Table of computed density of states near the Fermi level, volume per atom and formation energy for crystals that contain platinum

Listed below are 11 crystals that contain platinum together with their density of states near the Fermi level, volume per atom and formation energy. These quantities were computed with WC, and the calculations were run in SIESTA.

| crystal | structure | DOS within 0.2 eV of the Fermi level (states/eV per atom) | volume per atom (Å³) | formation energy (eV/atom) |
|---|---|---|---|---|
| Cu3Pt | I4/mmm | 0.3 | 12.4 | -0.114 |
| CoPt | P4/mmm | 1.1 | 13.0 | -0.068 |
| CoPtSi2 | Pmn2_1 | 0.2 | 13.3 | -0.639 |
| NiPtSiGe | Pm | 0.4 | 14.3 | -0.507 |
| Pd2Pt2Si3Ge | Pm | 0.3 | 15.3 | -0.573 |
| PdPtSiGe | Pmn2_1 | 0.3 | 15.6 | -0.553 |
| Mg2PdPt | Heusler | 0.4 | 15.6 | -0.798 |
| YGaPt | P-62m | 0.7 | 19.2 | -1.108 |
| CuPtSn2 | P-3m1 | 0.4 | 19.6 | -0.273 |
| MgIn3Pt2 | R3m | 0.4 | 21.4 | -0.504 |
| PtTe | P4_2/mmc | 0.2 | 26.5 | 0.078 |

Within this table, the density of states near the Fermi level and the formation energy show no clear relation to each other. Among the crystals in the table, PtTe has the highest formation energy, at 0.078 eV/atom, and YGaPt has the lowest formation energy, at -1.108 eV/atom.